**Results for crystals that contain aluminium: Fermi velocity and density of states near the Fermi level**

For 13 crystals that contain aluminium, Fermi velocity and density of states near the Fermi level were calculated with rSCAN using VASP. The results are given below. All structures were first relaxed with PBE and then used as input. Mean atomic masses are derived from the formulas, not from the calculations.

| crystal | mean atomic mass (u) | mean Fermi velocity (×10⁵ m/s) | DOS within 0.2 eV of the Fermi level (states/eV per atom) |
|---|---|---|---|
| AlCo2Ni (I4/mmm) | 51 | 2.688 | 0.927 |
| MnAlGa2 (Heusler) | 55 | 8.506 | 0.415 |
| TiAlCoRh (P4mm) | 59 | 2.782 | 0.616 |
| TiAlCoAg (P4mm) | 60 | 3.490 | 0.667 |
| ScZr2Al (Heusler) | 64 | 2.744 | 0.803 |
| AlRu (CsCl type) | 64 | 5.650 | 0.783 |
| Zr2TiAl (Heusler) | 64 | 3.137 | 0.714 |
| Zr2MnAl (Heusler) | 66 | 2.156 | 0.792 |
| Zr2HfAl (Heusler) | 97 | 2.541 | 1.374 |
| MnAlPt2 (Heusler) | 118 | 7.972 | 0.423 |
| MnAlAu2 (Heusler) | 119 | 9.180 | 0.355 |
| ScAlBi2 (R-3m) | 122 | 5.184 | 0.486 |
| Tb3Al (Cu3Au type) | 126 | 2.250 | 0.786 |

Crystals with a higher Fermi velocity tend to have a lower density of states near the Fermi level. AlRu and TiAlCoRh do not follow this tendency. AlRu has the higher Fermi velocity (5.650 ×10⁵ m/s against 2.782 ×10⁵ m/s), but its density of states near the Fermi level is higher (0.783 states/eV per atom against 0.616 states/eV per atom). Mean density of states near the Fermi level: 0.921 states/eV per atom for the 4 crystals that contain zirconium, 0.606 states/eV per atom for the remaining ones.